For 15 point defects in crystals that contain nitrogen, the maximum atomic spin moment and gap between filled and empty levels listed in the table are results of calculations carried out with SIESTA at the WC level. The crystal structures used here had previously been relaxed with PBEsol.

| crystal | crystal structure | defect | max. spin moment of an atom (μB) | gap between filled and empty levels (eV) |
|---|---|---|---|---|
| CaCN2 | R-3m | C vacancy, −0.5% biaxial strain in the (0001) plane, cell of 31 atoms | 0.81 | 0.924 |
| Si2N2O | Cmc2_1 | Sb-doped, cell of 30 atoms | 0.31 | 0.469 |
| Ga3AlN4 | P-43m | Al vacancy, cell of 31 atoms | 0.61 | 0.451 |
| GaInB2N4 | I-4 | B vacancy (site 2 of 2), cell of 31 atoms | 0.52 | 0.425 |
| Hf3Si3N8 | R3 | N vacancy (next to 1 Si), cell of 27 atoms | 0.29 | 0.361 |
| AlBN2 | P-4m2 | B vacancy, cell of 63 atoms | 0.52 | 0.161 |
| Si3N4 | P31c | Sb-doped, cell of 28 atoms | 0.30 | 0.098 |
| Ge3N4 | P6_3/m | Ge vacancy, cell of 27 atoms | 0.91 | 0.000 |
| LaY2N3 | P-3m1 | C-doped, cell of 24 atoms | 0.54 | 0.000 |
| GaAlN2 | P3m1 | H interstitial, cell of 37 atoms | 0.21 | 0.000 |
| Li2SnN2 | P-3m1 | Li-on-Sn antisite, cell of 30 atoms | 0.44 | 0.000 |
| Al2PN | R3m | P vacancy, cell of 27 atoms | 0.39 | 0.000 |
| Si3Ge3N8 | C2 | Si vacancy (site 1 of 2), cell of 27 atoms | 0.62 | 0.000 |
| Li12WMoN8 | P-4m2 | Li vacancy (site 1 of 4), cell of 43 atoms | 0.15 | 0.000 |
| GaN | wurtzite | N interstitial, cell of 37 atoms | 0.55 | 0.000 |

The largest maximum atomic spin moment in the set belongs to the Ge vacancy in Ge3N4 (0.91 μB), and the smallest to the Li vacancy in Li12WMoN8 (0.15 μB). Knowing the gap between filled and empty levels of a crystal in this set says little about its maximum atomic spin moment, since the two vary without any evident pattern.